## A table of volume per atom, minimum direct gap and formation energy for crystals of four elements

Collected here are the volume per atom, minimum direct gap and formation energy of 13 crystals of four elements, as obtained from LDA calculations in CP2K. Unlike the other columns, the mean atomic mass is not calculated but follows directly from the formula.

```
crystal,structure,volume per atom (Å³),minimum direct gap (eV),formation energy (eV/atom),mean atomic mass (u)
Al3GaInSb5,R3m,29.298,0.187,-0.1553,87
SnPbTeSe,R3m,28.745,0.188,-0.3711,133
Ga4SbAsP2,Cm,22.167,0.237,-0.2962,67
Zn2Cd2SeS3,P3m1,22.137,0.571,-0.7054,66
AlGaIn2N4,P-4m2,12.821,0.814,-0.6878,48
ScGa2InN4,P2/m,10.463,0.856,-0.7278,44
YInAg2Se4,I-4,27.497,0.932,-0.6681,92
Na2AlGaO4,P-3m1,11.393,1.487,-2.1322,26
Na2TiMoO6,R3,10.850,1.793,-2.5903,29
KLaTi2O6,I-42m,11.427,1.887,-3.3848,37
ZrTiPb2O6,P4mm,13.010,1.911,-2.6489,65
ScAlCu2O4,P2/m,10.920,2.036,-2.4375,33
In2BrClO2,Pmm2,19.685,2.118,-1.5869,63
```

A tendency can be seen for the volume per atom to be larger in crystals whose mean atomic mass is higher. Against this trend, ScGa2InN4 has a higher mean atomic mass than Na2AlGaO4 (44 u and 26 u), but a volume per atom that is smaller, 10.463 Å³ as opposed to 11.393 Å³. It should be kept in mind that such calculations say nothing about whether every one of these crystals can be made. Some exist only on paper.